# Minimum direct gap, electron affinity and ionisation energy across films that contain aluminium

Here we have 9 films that contain aluminium, and for each one the minimum direct gap, electron affinity and ionisation energy were calculated with PBE0@PBE, using GPAW. Before any of this, the structures had been relaxed with a different method, r2SCAN.

| crystal | crystal structure | film | minimum direct gap (eV) | electron affinity (eV) | ionisation energy (eV) |
|---|---|---|---|---|---|
| AlN(110) | zinc blende | 9.3 Å | 4.92 | 2.33 | 7.0 |
| Al2GaInN4(010) | Cm | 6.5 Å | 3.42 | 3.29 | 6.7 |
| AlGa4InN6(010) | Cm | 4.9 Å | 3.13 | 3.78 | 6.9 |
| AlAs(110) | zinc blende | 12.1 Å | 2.93 | 3.77 | 6.1 |
| AlIn2AsP2(010) | Cm | 8.2 Å | 2.83 | 3.34 | 6.0 |
| Al2InN3(110) | Cmc2_1 | 4.9 Å | 2.80 | 3.38 | 6.2 |
| InAlSb2(11-20) | P3m1 | 4.5 Å | 2.73 | 3.16 | 5.9 |
| Al2SbP(11-20) | R3m | 8.3 Å | 2.56 | 3.60 | 5.8 |
| Al2GaInSbAs3(010) | Cm | 10.4 Å | 2.31 | 3.68 | 5.7 |

The ionisation energy and the minimum direct gap go the same way on the whole, in that the higher the one, the larger the other, as a rule rather than without fail. Compare AlGa4InN6(010) with Al2GaInN4(010). The ionisation energy is higher for AlGa4InN6(010) (6.9 eV against 6.7 eV), but the minimum direct gap of AlGa4InN6(010) is smaller (3.13 eV against 3.42 eV). Averaged over the 4 crystals that contain nitrogen, the ionisation energy is 6.7 eV. For the remaining ones it is 5.9 eV. AlN(110) comes out with the highest ionisation energy in the table, 7.0 eV, while Al2GaInSbAs3(010) has the lowest, 5.7 eV.